We calculated the surface energy and ionisation energy for 13 films that contain sulfur with PBEsol in VASP 6.6.1, and the results are listed below.

| crystal | crystal structure | film | surface energy (J/m²) | ionisation energy (eV) |
|---|---|---|---|---|
| CdSO4(100) | Pmn2_1 | 9.8 Å | 0.39 | 7.667 |
| ZnS(11-20) | R3m | 3.8 Å | 0.41 | 6.138 |
| CdS(11-20) | wurtzite | 8.3 Å | 0.39 | 6.125 |
| Zn3SeS2(11-20) | P3m1 | 7.7 Å | 0.45 | 5.916 |
| MgCd4Se4S(100) | Imm2 | 8.5 Å | 0.38 | 5.809 |
| Zn2CdSe2S(11-20) | P3m1 | 10.1 Å | 0.41 | 5.760 |
| Mg2TeS(11-20) | P3m1 | 6.4 Å | 0.40 | 5.719 |
| Cd2TeS(11-20) | P3m1 | 6.5 Å | 0.26 | 5.650 |
| Li2Ga2Se3S(010) | Cm | 9.8 Å | 0.22 | 5.456 |
| PtS(101) | P4_2/mmc | 9.0 Å | 0.95 | 5.425 |
| Pb5TeSe2S2(100) | I4mm | 4.3 Å | 0.24 | 4.835 |
| ZrSiS(100) | P4/nmm | 7.0 Å | 1.72 | 4.771 |
| SrS(001) | rock salt | 14.9 Å | 0.44 | 4.568 |

Of all the crystals in the table, ZrSiS(100) has the highest surface energy, 1.72 J/m², and Li2Ga2Se3S(010) has the lowest, 0.22 J/m². If you compare the ionisation energy with the surface energy, no clear pattern shows up in this table. The ionisation energy is almost equal for Li2Ga2Se3S(010) (5.456 eV) and PtS(101) (5.425 eV). Their surface energy, however, differs clearly, with 0.22 J/m² for Li2Ga2Se3S(010) and 0.95 J/m² for PtS(101).